We calculated the change in volume per atom, distance to the site's neighbours and density of states near the Fermi level of 10 point defects in crystals that contain carbon with r2SCAN, using GPAW, and list them in the table.

| crystal | crystal structure | defect | change in volume (%) | mean distance to neighbours (Å) | DOS within 0.4 eV of the Fermi level (states/eV per atom) |
|---|---|---|---|---|---|
| TaNbC | P3m1 | 25% V | -2.6 | 2.0986 | 0.341 |
| HfTa2C3 | I4/mmm | 20% Zr | 0.2 | 2.2853 | 0.280 |
| Si3C | C2/m | 12.5% B | 0.3 | 1.7016 | 0.075 |
| Nb2PC | P6_3/mmc | 25% As | 1.3 | 2.6795 | 0.334 |
| GeC | rock salt | B-doped, cell of 32 atoms | 1.3 | 2.2262 | 0.326 |
| Ti3AlC | Pm-3m | 25% Pb | 1.6 | 3.0013 | 0.752 |
| Si2GeC | P3m1 | 25% Ga | 1.9 | 2.0928 | 0.134 |
| Ti2C | Fd-3m | 25% B | 2.2 | 2.1601 | 0.564 |
| TaVC | P-3m1 | Zr-doped, cell of 24 atoms | 2.9 | 2.2304 | 0.441 |
| ZrNbCN | R3m | 25% S | 6.6 | 2.5094 | 0.225 |

The distance to the site's neighbours does not follow the change in volume per atom in any clear way here.